Calculated volume per atom, density and band gap of crystals that contain titanium

We calculated the volume per atom, density and band gap of 8 crystals that contain titanium with PBEsol+D3(BJ), using the unnamed plane-wave code, and collect the results in the table below.

| crystal | volume per atom (Å³) | density (g/cm³) | band gap (eV) |
|---|---|---|---|
| TiO2 (Fd-3m) | 23.95 | 1.85 | 3.4 |
| HfTiGe2 (P2_1/m) | 16.19 | 9.53 | 0.0 |
| HfTiSi2 (P2_1/m) | 15.13 | 7.75 | 0.0 |
| Ba2ZrTiO6 (P4/mmm) | 13.29 | 6.37 | 2.3 |
| TiO2 (I4_1/amd) | 11.14 | 3.97 | 2.1 |
| HfTiC2 (Pmmn) | 10.85 | 9.58 | 0.0 |
| Mg2TiO4 (spinel) | 10.29 | 3.70 | 4.6 |
| Ti2O3 (R-3c) | 9.99 | 4.78 | 0.0 |

A larger band gap is, for most of the crystals, accompanied by a lower density. For Ba2ZrTiO6 and TiO2 (I4_1/amd) the trend is reversed: Ba2ZrTiO6 has the larger band gap of the two (2.3 eV against 2.1 eV), while its density is higher (6.37 g/cm³ against 3.97 g/cm³). The mean band gap is 2.5 eV among the 5 crystals that contain oxygen and 0.0 eV among the remaining ones.